This screening covered 10 point defects in crystals that contain nickel. Their outward shift of the neighbours, defect formation energy and density of states near the Fermi level were computed with PBE in VASP and are collected in the table.

```
crystal    crystal structure                                                      defect  mean outward shift of neighbours (Å)  defect formation energy (eV)  DOS within 0.4 eV of the Fermi level (states/eV per atom)
Co3NiSi8                Cmmm           Si-on-Co antisite (site 2 of 2), cell of 24 atoms                                  0.13                         2.913                                                        0.2
Al3NiAg2              P4/mmm                         Al-on-Ni antisite, cell of 24 atoms                                  0.11                         2.729                                                        0.4
Li2MnNiO4              I-4m2                         Ni-on-Mn antisite, cell of 32 atoms                                  0.07                         2.369                                                        0.3
Al3NiCuIr               P4mm                         Al-on-Ni antisite, cell of 24 atoms                                  0.10                         2.315                                                        0.3
CoNi3Si8                Cmmm  Si vacancy (next to 2 Co, 2 Ni and 6 Si), cell of 23 atoms                                 -0.01                         1.531                                                        0.3
ScNi2Si2              I4/mmm                         Ni-on-Si antisite, cell of 25 atoms                                  0.00                         1.474                                                        0.7
Ni3Sn2PCl                R3m                  Sn vacancy (7-fold site), cell of 27 atoms                                  0.13                         1.391                                                        0.6
Ni3RuSi8                Cmmm  Si vacancy (next to 2 Ni, 2 Ru and 6 Si), cell of 23 atoms                                 -0.01                         1.140                                                        0.3
LiAl2Ni              Heusler                                Li vacancy, cell of 31 atoms                                 -0.11                         0.342                                                        0.3
MnNi3             Cu3Au type                         Ni-on-Mn antisite, cell of 32 atoms                                 -0.02                         0.268                                                        1.1
```

In this set, a larger outward shift of the neighbours generally comes with a higher defect formation energy, although the relation is not strict. The trend has exceptions. The Sn vacancy in Ni3Sn2PCl has a larger outward shift of the neighbours than the Ni-on-Mn antisite in Li2MnNiO4 (0.13 Å against 0.07 Å), yet its defect formation energy, 1.391 eV, is lower than that of the Ni-on-Mn antisite in Li2MnNiO4, 2.369 eV. The defects are neutral, and their energies are for atoms exchanged with the pure elements.